Calculated formation energy and Grüneisen parameter for crystals that contain cobalt

The workflow computed formation energy and Grüneisen parameter for 14 crystals that contain cobalt. It used PBEsol as the method and VASP as the program. The results are collected in the following table.

| crystal | structure | formation energy (eV/atom) | Grüneisen parameter at 300 K |
|---|---|---|---|
| Be5Co | F-43m | −0.1943 | 1.40 |
| CoSbS | P2_13 | −0.4724 | 1.47 |
| CoB | Pnma | −0.4864 | 1.74 |
| Co2NiSi3 | P4/mmm | −0.4909 | 2.68 |
| CoNi3Si8 | Pm-3m | −0.5173 | 1.68 |
| CoNiSi4 | P4/mmm | −0.5597 | 1.66 |
| CoAsS | P2_13 | −0.5689 | 1.42 |
| LuYCo6B4 | P6/mmm | −0.5757 | 1.55 |
| Al3Co2Rh | P-3m1 | −0.7610 | 1.77 |
| ScCo2Si2 | I4/mmm | −0.8585 | 1.52 |
| TiCoSi | Pnma | −0.8869 | 1.52 |
| YCo2Si2 | I4/mmm | −0.9042 | 1.52 |
| ZrCoP | half-Heusler | −1.0613 | 1.60 |
| NaLi2Co3O6 | C2/m | −1.5034 | 1.51 |

The formation energy does not follow the Grüneisen parameter in any clear way here.